## Table of net spin moment per atom outside the frozen 4f shells and volume per atom for crystals that contain cobalt

I ran PBE calculations in VASP 6.6.1 for 6 crystals that contain cobalt, and the table gives the net spin moment per atom outside the frozen 4f shells and volume per atom that came out of them.

| crystal | net moment per atom, without frozen 4f (μB) | volume per atom (Å³) |
|---|---|---|
| HoCo4C (P6/mmm) | 0.5 | 11.96 |
| TbCo4B (P6/mmm) | 0.6 | 12.37 |
| PrGa6Co6 (Immm) | 0.3 | 14.05 |
| Sm3Co4Si16 (I4/mmm) | 0.0 | 16.20 |
| TmCoAs (P6_3/mmc) | 0.2 | 17.69 |
| Tb3Ga3CoPt2 (P-62m) | 0.0 | 19.33 |

Of all the crystals here, Tb3Ga3CoPt2 has the largest volume per atom (19.33 Å³), while HoCo4C has the smallest (11.96 Å³). On the whole, the net spin moment per atom outside the frozen 4f shells is smaller where the volume per atom is larger, though not in every case. TbCo4B and HoCo4C go against this: with 12.37 Å³ against 11.96 Å³, TbCo4B has the larger volume per atom, while its net spin moment per atom outside the frozen 4f shells (0.6 μB) is larger than that of HoCo4C (0.5 μB).